### The minimum direct gaps of crystals that contain sulfur

The table below lists the minimum direct gaps of 12 crystals that contain sulfur, which I calculated with PBE in GPAW. The crystal structures had been relaxed beforehand with a different method, PBEsol. The column with the mean atomic mass needs no calculation, since the formula already fixes it.

| crystal | structure | mean atomic mass (u) | minimum direct gap (eV) |
|---|---|---|---|
| Li2S | Pn-3m | 15.31 | 3.215 |
| Zn3As2S2Cl8 | C2/m | 46.25 | 2.421 |
| ZnS | P6_3mc | 48.72 | 2.244 |
| Mg4CdS5 | P3m1 | 36.99 | 2.235 |
| ZnBeS2 | P-6m2 | 34.63 | 2.143 |
| RbInS2 | I-42d | 66.10 | 1.962 |
| Li12Au4SO11 | Amm2 | 38.54 | 1.672 |
| Cd5SeS4 | Imm2 | 76.93 | 0.954 |
| Zn2SnS3 | P3m1 | 57.61 | 0.938 |
| ZnCd3HgS5 | Cm | 76.35 | 0.848 |
| GePb2Te2S | P3m1 | 129.05 | 0.506 |
| Cd6Te3SeS2 | P31m | 100.03 | 0.161 |

On the whole, crystals with a larger minimum direct gap have a lower mean atomic mass, though the rule is not strict. Compare Zn3As2S2Cl8 and ZnBeS2. The minimum direct gap is 2.421 eV for Zn3As2S2Cl8 and 2.143 eV for ZnBeS2, the mean atomic mass 46.25 u and 34.63 u. Here the crystal with the larger minimum direct gap has the higher mean atomic mass, contrary to the trend.